### Volume per atom, effective hole mass and Young's modulus for crystals that contain magnesium

We calculated volume per atom, effective hole mass and Young's modulus for 12 crystals that contain magnesium. The method was PBEsol. The program was the unnamed code. The results are listed below.

| crystal | structure | volume per atom (Å³) | hole mass (mₑ) | Young's modulus (GPa) |
|---|---|---|---|---|
| Mg3Zn2CdTe6 | P31m | 31.577 | 0.277 | 38.65 |
| Mg3Te2Se | Immm | 23.902 | 0.485 | 87.38 |
| Ca2LiMg2B3N6 | Fmmm | 11.177 | 0.786 | 109.17 |
| Mg3CdTe4 | Pm | 33.579 | 0.418 | 31.62 |
| Mg2ZnCdO4 | P3m1 | 12.851 | 1.063 | 94.10 |
| MgCdSn2P4 | I-4 | 24.925 | 0.201 | 72.47 |
| Mg2GaAgTe4 | I-42m | 31.569 | 0.293 | 37.15 |
| Mg2Si2As3P | C2 | 22.610 | 0.249 | 73.78 |
| MgCd4Te5 | R3m | 34.001 | 0.194 | 36.59 |
| MgSn3C4N8 | R-3m | 14.484 | 0.505 | 66.76 |
| MgZrTa2O8 | P2 | 11.565 | 2.155 | 182.62 |
| MgIn4HgS8 | F-43m | 22.608 | 1.143 | 62.41 |

Where the volume per atom is larger, the effective hole mass is usually smaller. Compare Mg3CdTe4 with MgCdSn2P4. The volume per atom of Mg3CdTe4, 33.579 Å³, is larger than the 24.925 Å³ of MgCdSn2P4. The effective hole mass of Mg3CdTe4, 0.418 mₑ, is larger than the 0.201 mₑ of MgCdSn2P4. This goes against the tendency.